Calculation of surface energy, band gap and mean nearest-neighbour distance for films with (001) faces

For 11 films with (001) faces, the surface energy, band gap and mean nearest-neighbour distance were calculated with r2SCAN using VASP, and the values are given below.

```
crystal        crystal structure    film  surface energy (J/m²)  band gap (eV)  mean nearest-neighbour distance (Å)
AlGaInN3(001)               P2_1   9.8 Å                   2.12           2.01                                 1.90
NaIO4(001)                I4_1/a   8.8 Å                   0.25           2.94                                 1.89
Pt(001)                      fcc   9.8 Å                   2.06           0.00                                 2.76
SnO2(001)                   Pbcn   5.3 Å                   1.58           1.41                                 2.00
ZrN(001)               rock salt  13.7 Å                   1.55           0.00                                 2.24
BiPO4(001)                  Cmcm  14.4 Å                   0.41           4.40                                 1.67
Zr2N(001)                 rutile   8.2 Å                   2.35           0.00                                 2.17
HfTiO4(001)                 C2/m  13.1 Å                   0.68           3.61                                 1.90
YS(001)                rock salt  10.9 Å                   0.71           0.00                                 2.74
RuSe2(001)                  Pa-3  12.0 Å                   1.05           0.77                                 2.42
Ti4VN5(001)                 Immm   7.4 Å                   3.04           0.00                                 2.01
```

Where the mean nearest-neighbour distance is larger, the band gap is mostly smaller. This tendency is not followed by RuSe2(001) and Ti4VN5(001). Although RuSe2(001) has the larger mean nearest-neighbour distance (2.42 Å, compared with 2.01 Å for Ti4VN5(001)), its band gap of 0.77 eV is larger than the 0.00 eV of Ti4VN5(001).